For 8 single layers we calculated the density of states near the Fermi level and work function with PBEsol, using Quantum ESPRESSO 7.5. The results are collected in the table below. Structural relaxation was done separately, with PBE, ahead of the calculations reported here.

```
crystal   DOS within 0.2 eV of the Fermi level (states/eV per atom)  work function (eV)
WMoTe4                                                          0.2                 4.5
HfTeSe                                                          0.2                 4.9
NbGaS4                                                          0.6                 6.1
HfTiPTe2                                                        0.4                 5.0
NbSnS4                                                          0.5                 6.2
NbWMoS6                                                         0.3                 5.9
CoSb2S4                                                         0.4                 4.8
TaNb2VS8                                                        0.6                 5.5
```

Group the rows into the 5 crystals that contain sulfur and the rest. The first group has a mean density of states near the Fermi level of 0.5 states/eV per atom, the second a mean of 0.3 states/eV per atom. In most rows, a higher density of states near the Fermi level is paired with a larger work function. Treat this as a tendency, not a rule. HfTiPTe2 and NbWMoS6 go against this tendency. The density of states near the Fermi level of HfTiPTe2 (0.4 states/eV per atom) is higher than that of NbWMoS6 (0.3 states/eV per atom), yet its work function (5.0 eV) is smaller than the work function of NbWMoS6 (5.9 eV).